Table of densities of states near the Fermi level, crystals that contain selenium

We calculated densities of states near the Fermi level for 7 crystals that contain selenium. The runs used mBEEF in VASP 6.6.1. Results are in the table. The crystal structures were relaxed beforehand with r2SCAN+rVV10. The mean atomic mass is not a calculated result. It follows from the formula.

\begin{tabular}{lrr}
\hline
crystal & mean atomic mass (u) & DOS within 0.2 eV of the Fermi level (states/eV per atom) \\
\hline
Se2C (CdI2 type) & 57 & 0.601 \\
ZnGeSe (P3m1) & 72 & 0.309 \\
CdGeSe (P3m1) & 88 & 0.308 \\
HgGeSe (P3m1) & 117 & 0.127 \\
TiPt2Te3Se3 (P3m1) & 118 & 0.332 \\
AgPbSeBr (P4/nmm) & 118 & 0.161 \\
TaPt2Te3Se3 (P3m1) & 132 & 0.413 \\
\hline
\end{tabular}

The density of states near the Fermi level of Se2C is the highest in the set (0.601 states/eV per atom). The density of states near the Fermi level of HgGeSe is the lowest (0.127 states/eV per atom). No clear link between the mean atomic mass and the density of states near the Fermi level appears in these results.

Moving down the group in ZnGeSe 0.309 states/eV per atom, CdGeSe 0.308 states/eV per atom, HgGeSe 0.127 states/eV per atom, the density of states near the Fermi level decreases every time. The mean atomic mass of HgGeSe is 117 u, close to the 118 u of TiPt2Te3Se3. The density of states near the Fermi level is not close: 0.127 states/eV per atom for HgGeSe, 0.332 states/eV per atom for TiPt2Te3Se3.